### Densities of states near the Fermi level for a set of crystals that contain tungsten

The following table gives calculated values for 12 crystals that contain tungsten: the densities of states near the Fermi level, obtained with WC in Elk. The geometry of each crystal was taken from a previous relaxation with PBE. The mean atomic mass is not a result of the calculations. It follows directly from the chemical formula.

<table>
<tr><th>crystal</th><th>structure</th><th>mean atomic mass (u)</th><th>DOS within 0.2 eV of the Fermi level (states/eV per atom)</th></tr>
<tr><td>WSiC2</td><td>P6_3mc</td><td>58.99</td><td>0.47</td></tr>
<tr><td>VW</td><td>Cmmm</td><td>117.39</td><td>0.91</td></tr>
<tr><td>WN</td><td>WC type</td><td>98.92</td><td>0.52</td></tr>
<tr><td>Ru2W</td><td>cubic Laves</td><td>128.66</td><td>1.31</td></tr>
<tr><td>NbVW2</td><td>P2/m</td><td>127.88</td><td>0.80</td></tr>
<tr><td>RuW3</td><td>P2/m</td><td>163.15</td><td>0.88</td></tr>
<tr><td>WMo</td><td>Cmmm</td><td>139.90</td><td>0.54</td></tr>
<tr><td>TaW3</td><td>P2/m</td><td>183.12</td><td>0.36</td></tr>
<tr><td>HfW</td><td>Cmmm</td><td>181.17</td><td>1.20</td></tr>
<tr><td>WC</td><td>WC type</td><td>97.93</td><td>0.15</td></tr>
<tr><td>NbW4</td><td>C2/m</td><td>165.65</td><td>0.40</td></tr>
<tr><td>NbW3</td><td>P2/m</td><td>161.11</td><td>0.39</td></tr>
</table>

In this table, the mean atomic mass and the density of states near the Fermi level show no clear relation to each other. TaW3 and HfW have nearly the same mean atomic mass (183.12 u and 181.17 u), but clearly different values of density of states near the Fermi level: 0.36 states/eV per atom and 1.20 states/eV per atom.